# Computed volume per atom and density for crystals of four elements

For 9 crystals of four elements, the volume per atom and density were calculated with SevenNet-l3i5 using SevenNet 0.13.0, and the results are given in the following table. The column of mean atomic mass followed from the formula alone and was not part of the calculated results.

| crystal | structure | mean atomic mass (u) | volume per atom (Å³) | density (g/cm³) |
|---|---|---|---|---|
| NiWPb2O6 | Fm-3m | 75.29 | 13.082 | 9.56 |
| Ca2VTeO6 | C2/m | 35.47 | 12.766 | 4.61 |
| SiSnCO6 | P2 | 28.31 | 13.562 | 3.47 |
| In6PtGe2O9 | Fm-3m | 65.18 | 14.902 | 7.26 |
| NiPdIr2Si4 | Pm | 82.74 | 14.159 | 9.70 |
| NiIr5Si3Ge3 | Imm2 | 110.16 | 15.026 | 12.17 |
| Ca2TiSiO6 | P4/mmm | 25.21 | 10.532 | 3.97 |
| AlIn4As4P | Cm | 81.69 | 27.677 | 4.90 |
| InFe3Co3Ir | Pmmm | 81.42 | 13.084 | 10.33 |

The table showed a tendency for the mean atomic mass to be higher in crystals where the volume per atom was larger. This tendency did not hold for SiSnCO6 and NiWPb2O6. Although SiSnCO6 had the larger volume per atom (13.562 Å³ against 13.082 Å³), its mean atomic mass of 28.31 u was lower than the 75.29 u of NiWPb2O6. A further exception was In6PtGe2O9: its volume per atom of 14.902 Å³ was larger than that of InFe3Co3Ir (13.084 Å³), yet its mean atomic mass (65.18 u) was lower than the 81.42 u found for InFe3Co3Ir. The 3 crystals that contain indium had a mean volume per atom of 18.554 Å³, compared with 13.188 Å³ for the others. The largest volume per atom in the table was that of AlIn4As4P (27.677 Å³), and the smallest was that of Ca2TiSiO6 (10.532 Å³).